Listed here are 20 point defects in crystals that contain phosphorus together with their maximum shift of a host atom, maximum gap near the Fermi level and outward shift of the neighbours. The calculations used PBEsol as implemented in VASP 6.6.1.

| crystal | crystal structure | defect | max. shift of a host atom (Å) | max. gap near the Fermi level (eV) | mean outward shift of neighbours (Å) |
|---|---|---|---|---|---|
| AlGaIn2P4 | R3m | Ga-on-Al antisite, cell of 32 atoms | 0.00 | 0.797 | 0.00 |
| AlGaIn4As2P4 | C222 | As-on-P antisite, cell of 24 atoms | 0.06 | 0.598 | 0.06 |
| Al2GaAsP2 | Imm2 | As-on-P antisite, cell of 30 atoms | 0.07 | 1.309 | 0.06 |
| AlGa5As3P3 | Pmm2 | Ga-on-P antisite (site 1 of 3), cell of 24 atoms | 0.08 | 0.589 | 0.07 |
| B2PN | R3m | B-on-N antisite, cell of 28 atoms | 0.08 | 0.309 | 0.06 |
| TiCdAsP | R3m | As-on-P antisite, +1% biaxial strain in the (0001) plane, cell of 32 atoms | 0.10 | 0.530 | 0.08 |
| Al2AsP | R3m | Al-on-As antisite, +1.2% biaxial strain in the (0001) plane, cell of 28 atoms | 0.13 | 0.484 | 0.10 |
| Ga4SbAs2P | Pmm2 | As-on-Sb antisite, cell of 32 atoms | 0.13 | 0.213 | −0.12 |
| BP | wurtzite | B-on-P antisite, cell of 48 atoms | 0.14 | 0.583 | −0.14 |
| GaIn3P4 | Cm | In-on-Ga antisite, cell of 32 atoms | 0.15 | 0.728 | 0.13 |
| AlGa2AsP2 | Imm2 | As-on-Ga antisite (next to 4 P), cell of 30 atoms | 0.15 | 0.546 | 0.14 |
| CuP2 | P2_1/c | Cu vacancy, cell of 23 atoms | 0.17 | 0.668 | −0.03 |
| AlGa4InP6 | Cm | Ga vacancy (site 3 of 4), cell of 23 atoms | 0.24 | 1.152 | −0.11 |
| GaIn2P3 | Imm2 | Ga vacancy, cell of 29 atoms | 0.29 | 0.820 | −0.22 |
| P2O5 | Fdd2 | O vacancy (site 2 of 3), cell of 41 atoms | 0.29 | 3.801 | −0.22 |
| Al2Ga2As3P | Cm | Al vacancy (next to 4 As), cell of 31 atoms | 0.32 | 0.754 | −0.30 |
| Ga2AsP | Cmm2 | Ga vacancy (site 4 of 4), cell of 31 atoms | 0.35 | 0.839 | −0.25 |
| GaP | R-3m | P vacancy, +0.75% biaxial strain in the (0001) plane, cell of 27 atoms | 0.45 | 0.551 | −0.23 |
| Al2InP3 | Imm2 | P vacancy (next to 2 Al and 2 In), cell of 29 atoms | 0.48 | 0.918 | −0.21 |
| Ag5PS4Cl2 | Amm2 | Ag vacancy (3-fold site), cell of 35 atoms | 0.60 | 1.434 | −0.13 |

The largest maximum shift of a host atom in the table belongs to the Ag vacancy in Ag5PS4Cl2, at 0.60 Å, and the smallest to the Ga-on-Al antisite in AlGaIn2P4, at 0.00 Å. On the whole, maximum shift of a host atom runs against outward shift of the neighbours: where the outward shift of the neighbours is larger, the maximum shift of a host atom tends to be smaller. The trend does not hold for the As-on-Ga antisite in AlGa2AsP2 and the Ga-on-Al antisite in AlGaIn2P4. Although the outward shift of the neighbours of the As-on-Ga antisite in AlGa2AsP2 is larger (0.14 Å versus 0.00 Å), its maximum shift of a host atom is larger (0.15 Å versus 0.00 Å).